This table covers 13 crystals of space group P-3m1 and gives density, minimum direct gap and volume per atom for each. The values come from r2SCAN+rVV10 calculations run in VASP.

```
crystal     density (g/cm³)  minimum direct gap (eV)  volume per atom (Å³)
CaH2O2                  2.3                    4.879                10.481
HC                      1.7                    3.892                 6.313
BTe                     5.4                    2.778                21.179
ZrSnS4                  4.1                    1.925                22.884
Ce2HfO6                 8.3                    1.916                12.361
ZrHfS4                  4.9                    1.830                22.529
PtSn3Se8                6.5                    1.230                25.093
MgCd2O3                 7.0                    1.202                11.771
Rb2PtC2                 5.0                    1.183                25.746
Sb2Te3                  6.2                    0.426                33.550
TiSnSe4                 5.5                    0.413                24.371
TiSn2Se4S2              5.1                    0.379                24.078
GaInTeSe                5.4                    0.361                29.924
```

Sort the rows by volume per atom, and the minimum direct gap mostly falls. Exceptions exist. Take ZrSnS4: its volume per atom, 22.884 Å³, is larger than that of MgCd2O3, 11.771 Å³. Yet its minimum direct gap, 1.925 eV, is larger than that of MgCd2O3, 1.202 eV. A further exception: Rb2PtC2 has a larger volume per atom than TiSn2Se4S2 (25.746 Å³ vs. 24.078 Å³), but its minimum direct gap is larger (1.183 eV vs. 0.379 eV). The largest volume per atom belongs to Sb2Te3 (33.550 Å³), and the smallest volume per atom to HC (6.313 Å³).